The effective electron mass and mean nearest-neighbour distance given below for 14 crystals that contain bismuth come from calculations with rVV10 in the unnamed plane-wave code.

```
crystal       structure  electron mass (mₑ)  mean nearest-neighbour distance (Å)
BiI                C2/m               0.136                                 3.14
GeSnBi4Te8          P-1               0.118                                 3.11
GeBiSbTe4          R-3m               0.127                                 3.07
BiTeCl           P6_3mc               0.196                                 3.04
ScBiSb2Te6           Cm               0.346                                 3.01
Bi4Te2Se3S           Pm               0.122                                 2.95
Y2Bi2Te3S3           Pm               0.371                                 2.84
GeBi3SbS7          P3m1               0.235                                 2.78
Hg3BiSbS2Cl8         Cm               1.529                                 2.59
BiBrO              Pnma               0.585                                 2.51
Ba2TaBiO6          Pmm2               1.137                                 2.15
NbPb2BiO6          Pmm2               0.524                                 2.10
NbSn2BiO6          Pmm2               0.604                                 2.08
Bi2SeO5            Aem2               0.633                                 1.97
```

The mean nearest-neighbour distance tends to run against the effective electron mass, being smaller for most crystals whose effective electron mass is larger. Hg3BiSbS2Cl8 and NbPb2BiO6 go against this tendency: with an effective electron mass of 1.529 mₑ, Hg3BiSbS2Cl8 exceeds NbPb2BiO6 (0.524 mₑ) in this respect, yet its mean nearest-neighbour distance, 2.59 Å, is larger than that of NbPb2BiO6, 2.10 Å. The effective electron mass is largest for Hg3BiSbS2Cl8 (1.529 mₑ) and smallest for GeSnBi4Te8 (0.118 mₑ).